## Crystals that contain sulfur compared by bulk modulus and band gap

We calculated the bulk modulus and band gap for 10 crystals that contain sulfur with PBE in SIESTA, and the results are listed below.

| crystal | bulk modulus (GPa) | band gap (eV) |
|---|---|---|
| Li3NbS4 (P-43m) | 12.6 | 2.73 |
| Ga2HgS4 (I-4) | 37.1 | 1.70 |
| Ba4Se3S (Pm-3m) | 38.2 | 2.40 |
| Na4SeSO8 (F222) | 42.5 | 3.01 |
| SnS (rock salt) | 52.9 | 0.00 |
| MgS2 (C2/m) | 55.0 | 0.85 |
| Zn3BeS4 (P3m1) | 80.9 | 2.71 |
| LaS (rock salt) | 81.7 | 0.00 |
| WS3 (ReO3 type) | 95.5 | 0.00 |
| HfSiS (P4/nmm) | 138.8 | 0.00 |

Crystals with a higher bulk modulus mostly have a smaller band gap. Here is one case that does not fit: the bulk modulus is 42.5 GPa for Na4SeSO8 and 37.1 GPa for Ga2HgS4, while the band gap is 3.01 eV for Na4SeSO8 and 1.70 eV for Ga2HgS4, so Na4SeSO8 has the larger band gap of the two. A similar bulk modulus does not mean a similar band gap: Zn3BeS4 and LaS have 80.9 GPa and 81.7 GPa, but 2.71 eV and 0.00 eV.